### Density, maximum zone-centre phonon frequency without LO shift, shear modulus and elastic constant C44 of crystals that contain copper

For each of 15 crystals that contain copper, the table gives the density, maximum zone-centre phonon frequency without LO shift, shear modulus and elastic constant C44 as calculated with EAM in LAMMPS 22 Jul 2025.

```
crystal       structure  density (g/cm³)  max. phonon at Γ, no LO shift (cm⁻¹)  shear modulus (GPa)  C44 (GPa)
Al7Co2Ni2Cu4       P3m1             4.97                                 322.6                22.91       26.4
AlCuAg             P3m1             7.15                                 260.4                37.21       32.8
ZrTiCu2            P4mm             7.20                                 280.5                40.37       75.6
Fe6NiCu          P4/mmm             8.02                                 303.5                64.68      106.4
Co9Cu5             P3m1             8.84                                 306.2                61.73       52.6
Ni3Cu4           I4/mmm             8.84                                 266.5                61.51       94.7
Co2NiCu           P-6m2             8.85                                 306.1                65.93       53.9
Co2NiCu2            R3m             8.87                                 297.8                63.51       53.5
Co2NiCu3         P4/mmm             8.92                                 301.7                66.12       98.5
NiCu2Ag           I-4m2             9.15                                 235.9                20.10       40.0
Co3CuAg2           P3m1             9.36                                 298.0                41.88       35.4
Cu7Au             Fm-3m            10.65                                 247.5                26.66       51.2
Ni2Cu4Pt            R3m            11.32                                 290.0                54.81       47.5
CoCu9Pt2         P4/mmm            12.07                                 285.2                54.32       86.4
Co2Cu2Pt            R3m            12.09                                 282.1                50.28       45.6
```

Of all the entries, Fe6NiCu has the highest elastic constant C44, at 106.4 GPa. The lowest elastic constant C44, 26.4 GPa, is found for Al7Co2Ni2Cu4. As a tendency, a higher shear modulus goes with a higher elastic constant C44. Ni2Cu4Pt and ZrTiCu2 run against this: Ni2Cu4Pt has the higher shear modulus (54.81 GPa against 40.37 GPa), yet its elastic constant C44 is lower, 47.5 GPa against 75.6 GPa. Averaged over the 3 crystals that contain silver, the elastic constant C44 is 36.1 GPa. The remaining crystals average 66.0 GPa. With shear modulus values of 64.68 GPa and 63.51 GPa, Fe6NiCu and Co2NiCu2 are nearly matched, while their elastic constant C44 values of 106.4 GPa and 53.5 GPa are not.